Take 8 films with (100) faces. Their work function and density of states near the Fermi level were worked out with AM05 in SIESTA, and that is what the table shows. All crystal structures had been relaxed with r2SCAN before these calculations were run.

| crystal | crystal structure | film | work function (eV) | DOS within 0.2 eV of the Fermi level (states/eV per atom) |
|---|---|---|---|---|
| ZrHfN(100) | Cmmm | 7.5 Å | 2.96 | 0.75 |
| AlAg8(100) | I4/mmm | 8.5 Å | 4.02 | 0.32 |
| ZrNiP2(100) | P4/nmm | 3.6 Å | 4.20 | 0.47 |
| LaPd2Sb2(100) | P4/nmm | 4.6 Å | 4.09 | 0.59 |
| TiWO4(100) | I-4m2 | 3.9 Å | 3.95 | 0.42 |
| In4CuAg(100) | I422 | 10.2 Å | 3.70 | 0.44 |
| Cu5Pt(100) | C2/m | 5.2 Å | 4.36 | 0.39 |
| Hf6CN5(100) | C2/m | 6.8 Å | 2.06 | 0.26 |

Cu5Pt(100) comes out with the largest work function in the table, 4.36 eV, while Hf6CN5(100) has the smallest, 2.06 eV. As far as this table goes, the density of states near the Fermi level and the work function have no clear connection.